Crystals of space group P-6m2: calculated elastic constant C33 and formation energy

The elastic constant C33 and formation energy given below for 7 crystals of space group P-6m2 come from calculations with MACE-MPA-0 in MACE.

```
crystal,C33 (GPa),formation energy (eV/atom)
Ag3Pd3Sn2,148.72,-0.25
Au3Pd3Sn2,150.37,-0.27
Cu3Pd3Sn2,192.35,-0.28
Pt8SiGe3,159.98,-0.32
KZn4SbO3,62.63,-1.04
Ga2CuAgO4,394.67,-1.42
Sc2ZnSiO6,88.24,-2.79
```

The elastic constant C33 does not follow the formation energy in any evident way here. Across the table, the elastic constant C33 ranges from 62.63 GPa for KZn4SbO3 to 394.67 GPa for Ga2CuAgO4.